## Crystals that contain hafnium: net spin moment per atom and formation energy

The table lists 7 crystals that contain hafnium. For each, it gives the net spin moment per atom and formation energy. All values were calculated with PBE+D3(BJ) in VASP.

| crystal | structure | net moment per atom (μB) | formation energy (eV/atom) |
|---|---|---|---|
| Hf2VS6 | P-3m1 | 0.11 | -1.392 |
| ZrHfVS6 | P3m1 | 0.11 | -1.376 |
| HfVS4 | P2/c | 0.17 | -1.265 |
| HfVS4 | C2/m | 0.17 | -1.255 |
| Hf2VSe6 | C2/m | 0.13 | -1.071 |
| HfTaVSe6 | R3 | 0.19 | -0.912 |
| ZrHfV2Te8 | P2/m | 0.20 | -0.551 |

A higher formation energy mostly goes with a larger net spin moment per atom. The link is not strict. Hf2VSe6 and HfVS4 (P2/c) break this trend. Hf2VSe6 has the higher formation energy of the two, -1.071 eV/atom against -1.265 eV/atom. Yet its net spin moment per atom is smaller: 0.13 μB against 0.17 μB.